# Point defects in crystals that contain scandium, change in volume per atom and distance to the site's neighbours

Below are change in volume per atom and distance to the site's neighbours of 10 point defects in crystals that contain scandium, calculated with PET-OMat-S+D3(BJ) using UPET.

| crystal | crystal structure | defect | change in volume (%) | mean distance to neighbours (Å) |
|---|---|---|---|---|
| Sc2SO2 | P6_3/mmc | 8.33% Ti | −1.0 | 2.038 |
| ScGaO3 | R3c | 25% Sn | 2.6 | 2.202 |
| ScAlN2 | C2/m | 25% Cd, +1% biaxial strain in the (11-20) plane | 3.6 | 2.247 |
| ScInN2 | Pmm2 | 8.33% C | 0.9 | 2.296 |
| Sc2GaIn2N5 | R3m | 20% C | 2.2 | 2.316 |
| Sc3InN4 | P2/c | Pb-doped, cell of 32 atoms | 1.2 | 2.361 |
| Y2Sc3GaN6 | P3m1 | Sr-doped, cell of 48 atoms | 0.9 | 2.474 |
| ScSbTe2Se | R3m | 14.3% P | −1.4 | 2.547 |
| Sc2S3 | Fddd | Se-doped, cell of 40 atoms | 0.5 | 2.662 |
| YScO3 | R3c | 16.7% Cl | 14.6 | 2.736 |

The largest distance to the site's neighbours belongs to YScO3 with 16.7% Cl (2.736 Å) and the smallest to Sc2SO2 with 8.33% Ti (2.038 Å). There is no clear relation between the distance to the site's neighbours and the change in volume per atom in this table.